## Elastic constant C11 and Debye temperature for crystals that contain sodium

This table holds calculated elastic constant C11 and Debye temperature for 13 crystals that contain sodium. The method is MACE-MPA-0, and the program is MACE 0.3.16.

\begin{tabular}{lrr}
\hline
crystal & C11 (GPa) & elastic Debye temperature (K) \\
\hline
Na2TaNbO6 (P4/m) & 213.21 & 603 \\
CsNaI2 (P-3m1) & 16.88 & 110 \\
NaLaNb2O6 (P4/mmm) & 342.02 & 448 \\
Cs2NaLaCl6 (P4/mmm) & 23.88 & 172 \\
NaLiS2 (P3m1) & 45.26 & 287 \\
Na2AgSn (P6\_3/mmc) & 49.50 & 186 \\
Na2GaInS4 (I-4) & 62.51 & 232 \\
NaBr (rock salt) & 37.73 & 210 \\
Na3PH6O7 (R3) & 68.12 & 456 \\
NaLuZr2O6 (Fm-3m) & 334.53 & 481 \\
NaC (I4\_1/acd) & 62.97 & 380 \\
KNa2PS4 (I-42m) & 45.82 & 246 \\
NaLaSn2O6 (P4/mmm) & 280.19 & 490 \\
\hline
\end{tabular}

Elastic constant C11 ranges from 16.88 GPa for CsNaI2 to 342.02 GPa for NaLaNb2O6. By and large, the crystals with the higher Debye temperature are also those with the higher elastic constant C11. Compare Na2TaNbO6 with NaLaNb2O6. With 603 K, Na2TaNbO6 has the higher Debye temperature (against 448 K), yet its elastic constant C11 of 213.21 GPa is lower than the 342.02 GPa of NaLaNb2O6. For NaLaNb2O6 and Na3PH6O7, Debye temperature is nearly equal (448 K against 456 K), while elastic constant C11 differs clearly (342.02 GPa against 68.12 GPa). Averaged over the 5 crystals that contain oxygen, the elastic constant C11 is 247.61 GPa. Over the remaining crystals it is 43.07 GPa.